## Crystals of space group P-43m and their computed mean nearest-neighbour distance, elastic constant C44 and transverse speed of sound

Calculations with MACE-MPA-0 in MACE 0.3.16 supply the mean nearest-neighbour distance, elastic constant C44 and transverse speed of sound of 11 crystals of space group P-43m, and the table collects the results.

| crystal | mean nearest-neighbour distance (Å) | C44 (GPa) | transverse speed of sound (km/s) |
|---|---|---|---|
| AlB3P4 | 2.0320 | 77 | 4.37 |
| GaB3P4 | 2.0376 | 84 | 4.24 |
| InB3P4 | 2.0960 | 56 | 3.36 |
| GdY3Ni4Sb4 | 2.7624 | 49 | 2.74 |
| Zr4CoIr3Sb4 | 2.6736 | 62 | 2.60 |
| Zn3CdO4 | 2.0396 | 51 | 2.39 |
| Cu3SbS4 | 2.3283 | 25 | 2.01 |
| GaIn3Sb4 | 2.7635 | 27 | 1.87 |
| Ni4N | 1.7405 | 14 | 1.36 |
| TaAu3S4 | 2.4365 | 3 | 1.03 |
| Ga3In5Ir4 | 2.6859 | 6 | 0.97 |

Of all the crystals in the table, AlB3P4 has the highest transverse speed of sound, at 4.37 km/s, whereas Ga3In5Ir4 has the lowest transverse speed of sound, at 0.97 km/s. If we order the crystals by elastic constant C44, we see that those with a higher elastic constant C44 mostly also have a higher transverse speed of sound, though not in every case. GaB3P4 and AlB3P4 run against this tendency. GaB3P4 has the higher elastic constant C44 (84 GPa against 77 GPa), while its transverse speed of sound of 4.24 km/s is lower than the 4.37 km/s of AlB3P4. Along AlB3P4 4.37 km/s, GaB3P4 4.24 km/s, InB3P4 3.36 km/s, where only one element changes down its group, the transverse speed of sound decreases from each crystal to the next. Among the crystals in the table, 3 contain phosphorus. Their mean transverse speed of sound is 3.99 km/s, whereas the mean for the others is 1.87 km/s.